## Films with (100) faces: calculated ionisation energy and minimum direct gap

This table gives the ionisation energy and minimum direct gap of 13 films with (100) faces. Every value was computed with PBE using CP2K 2026.2. All crystal structures had been relaxed with PBEsol before these calculations.

| crystal | crystal structure | film | ionisation energy (eV) | minimum direct gap (eV) |
|---|---|---|---|---|
| TiO2(100) | Pbcn | 11.3 Å | 7.7 | 2.5 |
| HfTiO4(100) | Pmn2_1 | 7.8 Å | 7.4 | 3.9 |
| AlGaO3(100) | C2/m | 5.8 Å | 6.9 | 3.1 |
| ScGaO3(100) | C2/m | 12.5 Å | 6.5 | 3.6 |
| SrBrF(100) | P4/nmm | 8.4 Å | 6.1 | 4.4 |
| GaAl3N4(100) | Pmn2_1 | 7.8 Å | 5.7 | 2.5 |
| Al2GaAs2P(100) | Imm2 | 4.0 Å | 5.5 | 1.9 |
| Al4GaAs5(100) | Imm2 | 6.0 Å | 5.3 | 0.6 |
| AlGa4As5(100) | Imm2 | 4.0 Å | 5.2 | 1.6 |
| Ga2InAs2P(100) | I-4m2 | 4.0 Å | 5.0 | 1.2 |
| Pb5Se3S2(100) | I4/mmm | 8.5 Å | 4.5 | 1.2 |
| Zr4As4C(100) | I4/mmm | 4.6 Å | 4.3 | 0.6 |
| ScInN2(100) | C2/m | 20.6 Å | 4.2 | 2.0 |

Among all entries, TiO2(100) shows the highest ionisation energy (7.7 eV) and ScInN2(100) the lowest (4.2 eV). Ionisation energy and minimum direct gap tend to rise together here: where the ionisation energy is higher, the minimum direct gap is usually larger too. Al4GaAs5(100) and ScInN2(100) run against this tendency: Al4GaAs5(100) has the higher ionisation energy of the two (5.3 eV against 4.2 eV), yet its minimum direct gap is smaller (0.6 eV against 2.0 eV). Mean ionisation energy: 7.1 eV for the 4 crystals that contain oxygen, 5.1 eV for the others.